**Table of density of states near the Fermi level and work function for films with (010) faces that contain molybdenum**

We calculated the density of states near the Fermi level and work function of 11 films with (010) faces that contain molybdenum with LDA, using SIESTA 5.4.2, and the results are given below. All structures had first been relaxed with PBEsol.

```
crystal          crystal structure    film  DOS within 0.2 eV of the Fermi level (states/eV per atom)  work function (eV)
MoCS(010)                   Cmc2_1  20.2 Å                                                       0.41                4.92
TiCoMo(010)                   Ima2  11.7 Å                                                       1.19                3.43
W3Mo2(010)                    Fmmm   8.9 Å                                                       0.84                4.75
W2Mo(010)                     Fmmm   6.7 Å                                                       0.88                4.81
Ta2WMo2(010)                  Fmmm   4.6 Å                                                       1.19                4.54
WMoSi3Ge(010)                 Amm2   9.1 Å                                                       0.47                4.41
TiNi2Pt2Mo(010)                 Cm   5.5 Å                                                       0.94                4.40
CrMo(010)                     Cmmm   8.5 Å                                                       1.08                4.55
WMo(010)                      Cmmm  11.1 Å                                                       0.74                4.60
Li2VMoO4(010)                 C2/m   5.5 Å                                                       0.29                3.51
WMoSi4(010)                   Cmmm  11.7 Å                                                       0.40                4.53
```

Although Ta2WMo2(010) and WMoSi4(010) were nearly equal in work function (4.54 eV, 4.53 eV), the density of states near the Fermi level was 1.19 states/eV per atom for Ta2WMo2(010) and 0.40 states/eV per atom for WMoSi4(010). We saw no clear link between the work function and the density of states near the Fermi level of these crystals.